Effective electron mass and band gap across crystals that contain calcium

Here are calculated effective electron mass and band gap for 8 crystals that contain calcium. The calculations were done with mBJ in VASP. Structure relaxation was done earlier with HSE06, and I kept those structures here. Mean atomic masses are not from the calculations but from the formulas.

```
crystal    structure  electron mass (mₑ)  band gap (eV)  mean atomic mass (u)
CaPb2O5         C2/c                 0.3            1.6                 66.81
CaSn2PbO6     P4/mmm                 0.3            3.1                 58.07
CaTaNO2         P4mm                 0.7            3.4                 53.41
SrCaSn2O6     P4/mmm                 0.3            3.1                 46.11
CaSn2O5         C2/c                 0.4            3.4                 44.69
CaGe2O5         C2/c                 0.4            4.8                 33.17
CaF2        fluorite                 3.3           10.2                 26.02
CaSi2O5         C2/c                 0.5            6.9                 22.03
```

Sorting by effective electron mass puts the crystals roughly, but not exactly, in order of rising band gap. CaTaNO2 does not fit the trend. Compared with CaGe2O5, its effective electron mass is larger (0.7 mₑ against 0.4 mₑ), while its band gap is smaller (3.4 eV against 4.8 eV).